I ran PBEsol calculations in VASP on 7 crystals of space group R3m to get their entropy at 298 K, transverse speed of sound and Poisson's ratio. The table gives the results.

| crystal | entropy at 298 K (J/(K·mol of atoms)) | transverse speed of sound (km/s) | Poisson's ratio |
|---|---|---|---|
| YScN2 | 19 | 2.8 | 0.38 |
| Al4AsP3 | 23 | 4.0 | 0.27 |
| AlGa3P4 | 25 | 3.7 | 0.25 |
| MgS | 26 | 2.9 | 0.36 |
| In2PN | 29 | 2.3 | 0.34 |
| MgPbTeSe | 45 | 2.0 | 0.28 |
| SnPbTeSe | 50 | 2.0 | 0.25 |

On the whole, the entropy at 298 K is lower where the transverse speed of sound is higher. An exception I find is AlGa3P4, whose transverse speed of sound (3.7 km/s) is higher than that of YScN2 (2.8 km/s) while its entropy at 298 K (25 J/(K·mol of atoms)) is higher than that of YScN2 (19 J/(K·mol of atoms)).